Calculated bulk modulus and formation energy of crystals of three elements

For 17 crystals of three elements, bulk modulus and formation energy were computed with UPET at the PET-OMAD-S level and are collected below. Unlike the other columns, the mean atomic mass comes from the formula alone.

| crystal | structure | mean atomic mass (u) | bulk modulus (GPa) | formation energy (eV/atom) |
|---|---|---|---|---|
| Cd5SeS4 | Cm | 76.93 | 59 | −0.6172 |
| Zn6TeSe5 | R3 | 76.23 | 59 | −0.6145 |
| GaIn3Sb4 | R3m | 112.65 | 42 | −0.0730 |
| Rb2Mg5Sn3 | I4/mmm | 64.86 | 21 | −0.2317 |
| Ru4Si3Pb | R3 | 86.97 | 180 | −0.2648 |
| TaNbN2 | P321 | 75.47 | 283 | −1.3110 |
| ZrTiN2 | R-3m | 41.78 | 242 | −1.9226 |
| Ti2P4Te | P-6m2 | 49.60 | 73 | 0.0438 |
| ScAl3N4 | Cm | 22.74 | 175 | −1.5052 |
| Sc5InN6 | P2/m | 35.30 | 198 | −1.7037 |
| Al3Ga5Au4 | P-43m | 101.45 | 92 | −0.3138 |
| AlGa3P4 | R3m | 45.01 | 80 | −0.4430 |
| ZrMoSi2 | Pmmm | 60.84 | 161 | −0.3573 |
| TlCuTe2 | I-42d | 130.78 | 45 | −0.0722 |
| Li2InPb | P4/mmm | 83.97 | 33 | −0.2970 |
| YNbSi2 | Pmc2_1 | 59.50 | 126 | −0.7003 |
| HfTiC | R3m | 79.46 | 128 | −0.6847 |

The highest bulk modulus in the table belongs to TaNbN2 (283 GPa), the lowest to Rb2Mg5Sn3 (21 GPa). In general, formation energy falls as bulk modulus rises in this set.

For Ru4Si3Pb and Cd5SeS4, the trend is reversed: 180 GPa against 59 GPa in bulk modulus, but −0.2648 eV/atom against −0.6172 eV/atom in formation energy, so the formation energy of Ru4Si3Pb is higher. Among the 4 crystals that contain nitrogen, the mean bulk modulus is 224 GPa. For all others it is 85 GPa.